Table of lattice parameter a, Poisson's ratio and Young's modulus for crystals of space group Pm-3m that contain fluorine

This report covers 10 crystals of space group Pm-3m that contain fluorine. Their lattice parameter a, Poisson's ratio and Young's modulus were obtained from PBEsol calculations carried out with Quantum ESPRESSO 7.5.

```
crystal  a (Å)  Poisson's ratio  Young's modulus (GPa)
Rb4I3F   7.089             0.28                   15.4
Rb4IF3   6.383             0.27                   22.5
Cs4ClF3  6.290             0.31                   23.0
Rb4Cl3F  6.389             0.28                   23.4
K4IF3    6.061             0.27                   27.1
Na4IF3   5.420             0.26                   39.0
K3NaF4   5.179             0.27                   50.6
K3LiF4   5.128             0.27                   51.9
Na4ClF3  4.991             0.24                   57.6
BaCd3F8  5.592             0.39                   58.4
```

A smaller lattice parameter a is usually found in the crystals with a higher Young's modulus, although not in every case. An example that breaks the trend is BaCd3F8, which has a higher Young's modulus than K3NaF4 (58.4 GPa and 50.6 GPa) but a lattice parameter a that is larger (5.592 Å and 5.179 Å). The mean Young's modulus is 20.4 GPa among the 3 crystals that contain rubidium and 43.9 GPa among the rest. The Young's modulus falls step by step in the series Na4IF3 39.0 GPa, K4IF3 27.1 GPa, Rb4IF3 22.5 GPa, where only one element changes, each time to the one below it in the same group.